Computed electron affinity, band gap and ionisation energy of films with (11-20) faces

The table lists the electron affinity, band gap and ionisation energy of 15 films with (11-20) faces, which we calculate with HSEsol in VASP. The structures come from a prior relaxation with PBE.

| crystal | crystal structure | film | electron affinity (eV) | band gap (eV) | ionisation energy (eV) |
|---|---|---|---|---|---|
| CsNaF2(11-20) | R-3m | 7.6 Å | 0.89 | 6.26 | 7.15 |
| CuAgCl2(11-20) | P3m1 | 5.9 Å | 3.78 | 3.09 | 6.87 |
| CdS(11-20) | NiAs type | 11.5 Å | 4.57 | 2.26 | 6.83 |
| HgCdSe2(11-20) | P3m1 | 8.8 Å | 4.53 | 1.77 | 6.29 |
| Cd2TeSe(11-20) | P3m1 | 6.8 Å | 3.80 | 2.41 | 6.21 |
| ZnCdTe2(11-20) | P3m1 | 6.8 Å | 3.42 | 2.64 | 6.05 |
| Al2PN(11-20) | P3m1 | 5.2 Å | 3.71 | 2.23 | 5.94 |
| HgZnTe2(11-20) | P3m1 | 9.0 Å | 3.97 | 1.83 | 5.80 |
| NaAuTe(11-20) | P6_3/mmc | 7.1 Å | 3.44 | 2.24 | 5.68 |
| AlInSbP(11-20) | P3m1 | 8.6 Å | 3.75 | 1.83 | 5.58 |
| ZnSnAs2(11-20) | P3m1 | 6.3 Å | 5.06 | 0.50 | 5.56 |
| B2SbAs(11-20) | P3m1 | 7.1 Å | 4.01 | 1.42 | 5.43 |
| In3SbAsP(11-20) | P3m1 | 8.9 Å | 3.95 | 1.37 | 5.32 |
| GaInSb2(11-20) | P3m1 | 9.1 Å | 3.76 | 1.44 | 5.20 |
| ScAlGaN3(11-20) | P3m1 | 9.2 Å | 2.99 | 2.10 | 5.09 |

In most cases a higher ionisation energy comes with a larger band gap. A case that does not fit is the comparison of HgCdSe2(11-20) (ionisation energy 6.29 eV, band gap 1.77 eV) with NaAuTe(11-20) (ionisation energy 5.68 eV, band gap 2.24 eV), where the higher ionisation energy is accompanied by a smaller band gap.

The mean ionisation energy is 5.38 eV among the 4 crystals that contain antimony and 6.13 eV among the others. The ionisation energy spans from 5.09 eV for ScAlGaN3(11-20) to 7.15 eV for CsNaF2(11-20).